## Mean nearest-neighbour distance and density for a set of crystals of two elements

Listed below are the mean nearest-neighbour distance and density of 14 crystals of two elements, as calculated with CHGNet 0.3.0+D3(BJ) in the chgnet package.

```json
[
  {"crystal": "CeO2", "structure": "fluorite", "mean nearest-neighbour distance (Å)": 2.354, "density (g/cm³)": 7.1},
  {"crystal": "Ta2O5", "structure": "P2_1/m", "mean nearest-neighbour distance (Å)": 1.869, "density (g/cm³)": 8.6},
  {"crystal": "Ga2O3", "structure": "R-3c", "mean nearest-neighbour distance (Å)": 1.939, "density (g/cm³)": 6.3},
  {"crystal": "HfO2", "structure": "P4_2/nmc", "mean nearest-neighbour distance (Å)": 2.055, "density (g/cm³)": 10.5},
  {"crystal": "OsP2", "structure": "Pnnm", "mean nearest-neighbour distance (Å)": 2.255, "density (g/cm³)": 9.7},
  {"crystal": "CaCl2", "structure": "fluorite", "mean nearest-neighbour distance (Å)": 2.893, "density (g/cm³)": 2.5},
  {"crystal": "SnS2", "structure": "CdI2 type", "mean nearest-neighbour distance (Å)": 2.581, "density (g/cm³)": 4.5},
  {"crystal": "NaCl", "structure": "rock salt", "mean nearest-neighbour distance (Å)": 2.784, "density (g/cm³)": 2.2},
  {"crystal": "ZnS", "structure": "R3m", "mean nearest-neighbour distance (Å)": 2.333, "density (g/cm³)": 4.1},
  {"crystal": "Bi2O3", "structure": "Fd-3m", "mean nearest-neighbour distance (Å)": 2.153, "density (g/cm³)": 8.8},
  {"crystal": "BeCl2", "structure": "CdI2 type", "mean nearest-neighbour distance (Å)": 2.257, "density (g/cm³)": 2.6},
  {"crystal": "AgCl", "structure": "rock salt", "mean nearest-neighbour distance (Å)": 2.754, "density (g/cm³)": 5.7},
  {"crystal": "InS", "structure": "P-6m2", "mean nearest-neighbour distance (Å)": 2.542, "density (g/cm³)": 4.7},
  {"crystal": "Gd2O3", "structure": "P-3m1", "mean nearest-neighbour distance (Å)": 2.318, "density (g/cm³)": 8.5}
]
```

On the whole, mean nearest-neighbour distance and density move in opposite directions: where the mean nearest-neighbour distance is larger, the density tends to be lower. One exception is AgCl: its mean nearest-neighbour distance is larger than that of BeCl2 (2.754 Å against 2.257 Å), yet its density is higher, at 5.7 g/cm³ against 2.6 g/cm³. Of all entries, CaCl2 has the largest mean nearest-neighbour distance (2.893 Å) and Ta2O5 the smallest (1.869 Å).